## Change in volume per atom and distance to the site's neighbours for a set of phosphorus-doped crystals that contain tellurium

Below, 11 phosphorus-doped crystals that contain tellurium are compared by their change in volume per atom and distance to the site's neighbours. Every entry is a calculated result, obtained with r2SCAN in the unnamed plane-wave code.

```
crystal        crystal structure                                                            defect  change in volume (%)  mean distance to neighbours (Å)
Ga4SnSb2Te                 I-42m                                         P-doped, cell of 32 atoms                  -2.8                            2.424
Al2CuAgTe4                   I-4                                         P-doped, cell of 32 atoms                  -2.2                            2.339
TaCu3Te4                   P-43m                                         P-doped, cell of 32 atoms                  -1.3                            2.318
ZrTe                     WC type                                         P-doped, cell of 36 atoms                  -1.1                            2.761
InTe                      I4/mcm  P-doped, +1% biaxial strain in the (001) plane, cell of 32 atoms                  -0.9                            2.585
Ga2Te3                    I4_1md                                         P-doped, cell of 30 atoms                  -0.8                            2.354
Ga2TeSe2                  I4_1md                                         P-doped, cell of 30 atoms                  -0.7                            2.339
ZnCd2Hg3Te3S3                 Cm                                         P-doped, cell of 36 atoms                  -0.4                            2.312
CdHgTeS                    P-4m2                                         P-doped, cell of 32 atoms                  -0.4                            2.493
Cd5Te2SeS2                   R3m                                         P-doped, cell of 30 atoms                  -0.3                            2.505
Cu2GeTeS2                   Imm2                                         P-doped, cell of 30 atoms                   0.0                            2.248
```

The distance to the site's neighbours ranges from 2.248 Å for P-doped Cu2GeTeS2 to 2.761 Å for P-doped ZrTe. The distance to the site's neighbours and the change in volume per atom appear to vary independently of each other within this set. Among the 3 entries that contain copper, the mean distance to the site's neighbours is 2.302 Å. Among the other entries, it is 2.472 Å.